For 11 crystals of space group Immm, the table gives the densities of states near the Fermi level as calculated with LDA in FLEUR MaX-R8.1. All structures come from a prior relaxation with r2SCAN. The column for mean atomic mass comes from the formula alone.

```
crystal  DOS within 0.2 eV of the Fermi level (states/eV per atom)  mean atomic mass (u)
ZrTi2N3                                                      0.422                  38.2
Ti2VC3                                                       0.343                  30.5
TaNb2C3                                                      0.340                  67.1
HfTa2C3                                                      0.283                  96.1
HfTi4N5                                                      0.412                  44.0
HfTi2C3                                                      0.154                  51.7
NiAg2                                                        0.687                  91.5
ZrTi2C3                                                      0.158                  37.2
TiTa2C3                                                      0.312                  74.3
Ti2TaC3                                                      0.280                  52.1
Ca2CuO3                                                      0.119                  31.9
```

Across the table, mean atomic mass and density of states near the Fermi level vary without a clear pattern between them. The table places NiAg2 at one end of the density of states near the Fermi level range, with 0.687 states/eV per atom, and Ca2CuO3 at the other, with 0.119 states/eV per atom. A mean density of states near the Fermi level of 0.267 states/eV per atom holds for the 7 crystals that contain carbon, against 0.410 states/eV per atom for the remaining ones.